Calculated maximum zone-centre phonon frequency without LO shift and band gap for crystals of three elements

This table records the maximum zone-centre phonon frequency without LO shift and band gap obtained for 13 crystals of three elements. All values were calculated with LDA in VASP 6.6.1.

```
crystal	max. phonon at Γ, no LO shift (cm⁻¹)	band gap (eV)
Si2GeSn (Pmm2)	452	0.00
ZnPt5Si (P4/mmm)	393	0.00
In2SbN (P-4m2)	453	0.00
ZrBeSi (P6_3/mmc)	684	0.00
LiBTe2 (P3m1)	604	0.00
Ga4P3N (Amm2)	506	0.00
AgAuS (Cmcm)	301	0.24
MgBe2P2 (P-3m1)	531	0.50
Zr2GeO6 (Immm)	671	0.76
HfSiC2 (R3m)	790	1.15
YHSe (P-6m2)	1140	1.31
CaTiO3 (cubic perovskite)	624	1.82
BaClF (half-Heusler)	219	5.77
```

In these results, maximum zone-centre phonon frequency without LO shift and band gap did not appear to be related in any clear way.